The table lists the volumes per atom of 13 crystals that contain nickel, as calculated with AM05 in SIESTA. The mean atomic mass column is obtained from the formula alone, not from the calculations.

```
crystal	volume per atom (Å³)	mean atomic mass (u)
CaCoNiSb2 (I-4m2)	19.8	80
Ti2Ni (antifluorite)	15.9	51
TiCoNiSi6 (P3m1)	13.9	37
Ti3NiSi4 (Pm)	13.6	39
Ni2Pt4Si3 (Amm2)	13.4	109
Al3Ni2 (R-3m)	12.9	40
CoNi3SiGe3 (Pm)	12.7	60
Al4Ni3Rh (P4/mmm)	12.2	48
TiNi4Si3 (R3)	11.7	46
Ni3Si2 (P-6m2)	11.6	46
Al2CoNi (Heusler)	11.6	43
NiSi (Pmmn)	11.2	43
LaNiO3 (R-3c)	11.0	49
```

No clear relation between mean atomic mass and volume per atom is seen in this table.

Calculations of this kind do not show whether all of these crystals can be made. Some of them exist only on paper.